The following table summarizes the density, phonon-limited resistivity at 300 K and density of states near the Fermi level calculated for 9 crystals of two elements, where every calculation used PBEsol in the unnamed code.

| crystal | structure | density (g/cm³) | resistivity from phonons at 300 K (μΩ cm) | DOS within 0.2 eV of the Fermi level (states/eV per atom) |
|---|---|---|---|---|
| Zr3In | I4/mmm | 7.44 | 46.6 | 0.939 |
| LaTe | NiAs type | 6.64 | 42.2 | 0.747 |
| NbRe | Cmme | 14.54 | 29.0 | 0.806 |
| Ta3In | P4/mmm | 14.87 | 26.5 | 0.556 |
| TiAl3 | Pmmm | 3.35 | 21.7 | 0.543 |
| ZnPt3 | Cu3Au type | 18.56 | 13.5 | 0.847 |
| In3Pt2 | P-3m1 | 12.31 | 9.8 | 0.225 |
| Al3Ag5 | Cmmm | 8.05 | 8.9 | 0.219 |
| Al6Cu | R-3 | 3.48 | 5.6 | 0.377 |

The density of states near the Fermi level and the phonon-limited resistivity at 300 K tend to increase together, so that crystals whose density of states near the Fermi level is higher mostly show a higher phonon-limited resistivity at 300 K. For ZnPt3 and LaTe the tendency does not hold. With 0.847 states/eV per atom, the density of states near the Fermi level of ZnPt3 is higher than the 0.747 states/eV per atom of LaTe, yet its phonon-limited resistivity at 300 K, 13.5 μΩ cm, is lower than 42.2 μΩ cm. The 3 crystals that contain aluminium have a mean density of states near the Fermi level of 0.380 states/eV per atom, while the remaining ones average 0.687 states/eV per atom.